Crystals that contain tantalum: Poisson's ratio, bulk modulus, volume per atom and formation energy

For 13 crystals that contain tantalum, we calculated the Poisson's ratio, bulk modulus, volume per atom and formation energy with SevenNet-l3i5 in SevenNet, and the results are listed in the table.

| crystal | structure | Poisson's ratio | bulk modulus (GPa) | volume per atom (Å³) | formation energy (eV/atom) |
|---|---|---|---|---|---|
| Ta2MoCN2 | Amm2 | 0.397 | 331.08 | 11.499 | -0.7236 |
| TaNb2CN2 | P-6m2 | 0.298 | 326.19 | 11.277 | -0.7598 |
| Ta2VCN2 | P3m1 | 0.306 | 308.74 | 10.383 | -0.7612 |
| Ta2NbV2C5 | Immm | 0.278 | 299.55 | 10.568 | -0.4832 |
| ZrTaN2 | P-6 | 0.329 | 271.01 | 12.360 | -1.3283 |
| TaV2C3 | P-6m2 | 0.380 | 222.54 | 11.741 | -0.3035 |
| TaCo2Ru | P4/mmm | 0.403 | 220.88 | 13.209 | -0.2339 |
| TiTaCo6 | P-6m2 | 0.381 | 217.75 | 11.875 | -0.2697 |
| TaNb3As2P2 | Pmm2 | 0.303 | 184.91 | 17.044 | -0.7976 |
| Ta5NbHgSn | Pmm2 | 0.405 | 182.15 | 18.869 | 0.0510 |
| TaWMo2As2P2 | Pm | 0.316 | 161.98 | 15.896 | -0.4842 |
| Ta2GeC | P3m1 | 0.414 | 135.51 | 16.694 | 0.0372 |
| Y2TaNbO8 | P2 | 0.300 | 133.48 | 12.670 | -3.1690 |

The bulk modulus runs from 133.48 GPa for Y2TaNbO8 up to 331.08 GPa for Ta2MoCN2. In most cases, going to a crystal with a higher bulk modulus brings a smaller volume per atom. The tendency does not hold everywhere. Take TaNb3As2P2 and Y2TaNbO8: TaNb3As2P2 has the higher bulk modulus, 184.91 GPa against 133.48 GPa, but its volume per atom of 17.044 Å³ is larger than the 12.670 Å³ of Y2TaNbO8. It is worth remembering that these calculations do not settle whether the crystals can be made. Several of them may exist only on paper.